**Calculated entropy at 298 K, shear modulus and density of crystals of three elements**

The calculations used PBEsol as implemented in VASP. They were carried out for 18 crystals of three elements. The table gives the resulting entropy at 298 K, shear modulus and density. The column of mean atomic mass was not calculated. It is derived from each formula.

```
crystal            entropy at 298 K (J/(K·mol of atoms))  shear modulus (GPa)  mean atomic mass (u)  density (g/cm³)
Nb2MoB6 (R-3m)                                        15                  197                  38.5            7.146
GaAlN2 (P4/mmm)                                       15                  183                  31.2            5.834
Sc3AlC (Pm-3m)                                        23                   88                  34.8            3.229
LuOs2Si2 (I4/mmm)                                     30                   85                 122.3           12.608
PdPt3As8 (R-3)                                        30                   84                 107.6           10.004
TaAlNi2 (Heusler)                                     34                   61                  81.3           10.416
TiTaMo2 (Heusler)                                     32                   49                 105.2           11.025
Al2BAs3 (P3m1)                                        25                   47                  48.3            4.042
LaScAs2 (P4/mmm)                                      37                   45                  83.4            5.627
InBAs2 (P-4m2)                                        29                   44                  68.9            5.695
Sc4Cu3Ag (Im-3m)                                      39                   40                  59.8            5.722
CaPb3S4 (Pm-3m)                                       41                   33                  98.7            6.560
MgPb2S3 (P-3m1)                                       39                   33                  89.1            6.459
Sn3PbSe4 (Pm-3m)                                      48                   30                 109.9            6.811
Y4Cd3Hg (Im-3m)                                       47                   28                 111.7            7.438
SrPb3Se4 (Pm-3m)                                      49                   27                 128.1            7.373
Ga2CdTe4 (I-4)                                        44                   17                 108.9            5.763
KHgAs (P6_3/mmc)                                      48                   17                 104.9            5.902
```

The shear modulus and the entropy at 298 K tend to move in opposite directions. This holds for most entries. Compare TaAlNi2 with InBAs2. TaAlNi2 has the higher shear modulus of the two, 61 GPa against 44 GPa. Its entropy at 298 K is still higher, 34 J/(K·mol of atoms) against 29 J/(K·mol of atoms). This pair is an exception.